Crystals of space group P2 compared by lattice parameter b, longitudinal speed of sound and refractive index

For 10 crystals of space group P2, the lattice parameter b, longitudinal speed of sound and refractive index given here were calculated with PBEsol, using VASP. The calculations do not show that every one of these crystals can be produced, and a number of them are purely hypothetical.

| crystal | b (Å) | longitudinal speed of sound (km/s) | long-wavelength refractive index |
|---|---|---|---|
| YScTa2O8 | 5.6509 | 5.286 | 2.216 |
| LuYTa2O8 | 5.3800 | 5.337 | 2.176 |
| MgZnW2O8 | 5.6982 | 5.646 | 2.222 |
| TaNbIn2O8 | 5.8027 | 6.099 | 2.262 |
| ZrHfGe2O8 | 5.4473 | 6.385 | 2.073 |
| HfTi2SnO8 | 5.4596 | 6.614 | 2.269 |
| ZrHfTiGeO8 | 5.4515 | 6.663 | 2.198 |
| TaNbGa2O8 | 5.5771 | 6.737 | 2.299 |
| SiGe2SnO8 | 5.3770 | 8.063 | 2.088 |
| Si3SnO8 | 5.2133 | 9.501 | 1.957 |

With 2.299, TaNbGa2O8 shows the highest refractive index of the set, while Si3SnO8, with 1.957, shows the lowest. In general, a larger lattice parameter b goes together with a higher refractive index in this set, although the relation is not strict.

One departure from this pattern concerns YScTa2O8 and HfTi2SnO8. The lattice parameter b of YScTa2O8 is larger (5.6509 Å against 5.4596 Å), while its refractive index is lower (2.216 against 2.269). Separating the 4 crystals that contain tantalum from the others gives mean refractive index values of 2.238 and 2.135 respectively.